Calculated minimum direct gap and ionisation energy of films that contain silver

Using LDA as implemented in CP2K, the minimum direct gap and ionisation energy were calculated for 15 films that contain silver. The results are shown below. A relaxation with PBEsol preceded these calculations and provided the crystal structures.

| crystal | crystal structure | film | minimum direct gap (eV) | ionisation energy (eV) |
|---|---|---|---|---|
| NaSc2AgO4(010) | C2/m | 4.8 Å | 1.51 | 4.17 |
| Ag2Te(010) | P2_1/c | 4.4 Å | 0.25 | 4.46 |
| CaAgSb(010) | Pnma | 6.8 Å | 0.33 | 4.46 |
| AgAsPI(110) | Pmm2 | 5.5 Å | 0.28 | 5.05 |
| Ag3SnP7(010) | P2_1/m | 16.5 Å | 0.26 | 5.30 |
| Ag2O(111) | Pn-3m | 10.9 Å | 0.34 | 5.44 |
| AlAgO2(11-20) | R-3m | 7.2 Å | 1.41 | 5.49 |
| ZrInAgTe3(010) | P2_1/m | 4.1 Å | 1.00 | 5.55 |
| NaAgCl2(110) | P4/mmm | 5.5 Å | 2.45 | 5.59 |
| Ag5Br2Cl3(100) | Immm | 5.9 Å | 0.42 | 5.65 |
| Ag2S(100) | Cmcm | 9.3 Å | 1.51 | 5.85 |
| Ag2GeS3(100) | Cmc2_1 | 5.8 Å | 1.47 | 5.85 |
| InAgS2(11-20) | P3m1 | 4.1 Å | 2.09 | 6.02 |
| AgHF2(11-20) | R-3m | 5.5 Å | 1.75 | 6.22 |
| Cs2InAgF6(110) | Fm-3m | 6.4 Å | 2.34 | 6.57 |

Crystals with a larger minimum direct gap mostly have a higher ionisation energy as well. Not every pair follows this. Although NaSc2AgO4(010) has a larger minimum direct gap than Ag2O(111) (1.51 eV against 0.34 eV), its ionisation energy is lower (4.17 eV against 5.44 eV). The highest ionisation energy in the table is that of Cs2InAgF6(110), at 6.57 eV. At the other end stands NaSc2AgO4(010), with 4.17 eV. If we separate the 3 crystals that contain indium from the rest, the mean ionisation energy is 6.05 eV for the first group and 5.29 eV for the second.